The table below gives band gaps for 13 crystals that contain sulfur, calculated with PBEsol using SIESTA 5.4.2. All crystal structures were first relaxed with r2SCAN, and the calculations were then done on those structures. The column with the mean atomic mass was not calculated. It is simply worked out from the chemical formula.

```
crystal              mean atomic mass (u)  band gap (eV)
Al4SiSN2 (I-42m)                    24.51           0.00
Mg2GaAgS4 (Pmn2_1)                  44.31           2.31
Ti2Cr2CuAgS8 (Imm2)                 44.83           0.00
HfTi7S8 (P-6m2)                     48.13           0.00
TiSnS4 (P-4m2)                      49.14           0.31
CuGePS (R3m)                        49.80           0.00
Al2HgS4 (I-4)                       54.68           2.23
BaZrS3 (Pnma)                       64.95           0.90
La2SnS2N2 (P-6m2)                   69.81           0.00
Cd4SeS3 (P3m1)                      78.10           0.80
In2HgS4 (I-4)                       79.78           1.26
Pd4S (P-42_1c)                      91.55           0.00
CsLuS2 (R-3m)                       93.00           1.88
```

The band gap and the mean atomic mass do not follow each other in any clear way here. Of the crystals in the table, 3 contain titanium. Their band gap averages 0.10 eV, while the other crystals average 0.94 eV. Not every crystal here is known to be makeable. These calculations cannot show that, and some of the entries exist only on paper.